All values in the table come from PBEsol calculations in the unnamed code, and they cover the minimum optical phonon frequency and elastic constant C33 of 12 crystals that contain carbon.

```
crystal            min. optical phonon at Γ (cm⁻¹)  C33 (GPa)
TiTaWC3 (I4mm)                                 123      704.5
Hf2WC3 (I4/mmm)                                129      655.2
HfSiC2 (P6_3mc)                                 46      267.7
ZrNbC (R3m)                                    181      274.6
WMo2C3 (P-6m2)                                 170      924.0
HfNbC2 (I4_1/amd)                              174      627.3
Hf3TaC4 (P4/mmm)                               115      605.7
SrB2C2 (I4/mcm)                                143      153.2
Zr3CN (R-3)                                    137      348.6
TiVC (R3m)                                     261      260.6
Ta4NbC5 (P-6m2)                                 46      766.1
Nb2SnC (P6_3/mmc)                               76      279.6
```

I can't see any clear relation between the elastic constant C33 and the minimum optical phonon frequency in this table. Take ZrNbC and Nb2SnC. Their elastic constant C33 is almost equal (274.6 GPa against 279.6 GPa), while their minimum optical phonon frequency differs clearly (181 cm⁻¹ against 76 cm⁻¹).